Calculated maximum shift of a host atom, outward shift of the neighbours, gap between filled and empty levels and defect formation energy for bromine vacancies

Let's look at 8 bromine vacancies. We use VASP with PBE to calculate their maximum shift of a host atom, outward shift of the neighbours, gap between filled and empty levels and defect formation energy, and the table sums them up.

\begin{tabular}{lrrrrrr}
\hline
crystal & crystal structure & defect & max. shift of a host atom (Å) & mean outward shift of neighbours (Å) & gap between filled and empty levels (eV) & defect formation energy (eV) \\
\hline
NaBr & R-3m & Br vacancy, +1.5\% biaxial strain in the (111) plane, cell of 31 atoms & 0.1 & 0.053 & 0.000 & 4.16 \\
CsLiBr2 & P4/nmm & Br vacancy (6-fold site), cell of 31 atoms & 0.0 & -0.003 & 0.183 & 4.14 \\
K3BrCl2 & P-3m1 & Br vacancy, cell of 35 atoms & 0.1 & -0.019 & 0.052 & 4.11 \\
CaBr2 & – & Br vacancy, sheet, cell of 35 atoms & 0.1 & -0.008 & 0.961 & 4.08 \\
BeBr2 & P3\_121 & Br vacancy, cell of 26 atoms & 1.6 & 0.806 & 0.727 & 2.58 \\
Ag2BrCl & R-3m & Br vacancy, −1.5\% biaxial strain in the (0001) plane, cell of 27 atoms & 0.6 & 0.489 & 0.000 & 2.37 \\
Ag4Br3Cl & Pm-3m & Br vacancy, cell of 31 atoms & 0.8 & -0.810 & 0.000 & 1.59 \\
Rb2PtBr6 & Fm-3m & Br vacancy, cell of 35 atoms & 0.2 & -0.030 & 0.446 & 1.25 \\
\hline
\end{tabular}

If we scan the maximum shift of a host atom column, the Br vacancy in BeBr2 comes out on top and the Br vacancy in CsLiBr2 ends up at the bottom. The table shows a clear tendency. Crystals whose defect formation energy is higher mostly have a maximum shift of a host atom that is smaller. Compare the Br vacancy in BeBr2 with the Br vacancy in Rb2PtBr6. With 2.58 eV against 1.25 eV, the Br vacancy in BeBr2 has the higher defect formation energy, yet its maximum shift of a host atom of 1.6 Å comes out larger than the 0.2 Å we find for the Br vacancy in Rb2PtBr6.

The defect energies we give are for neutral defects, with atoms exchanged with the pure elements.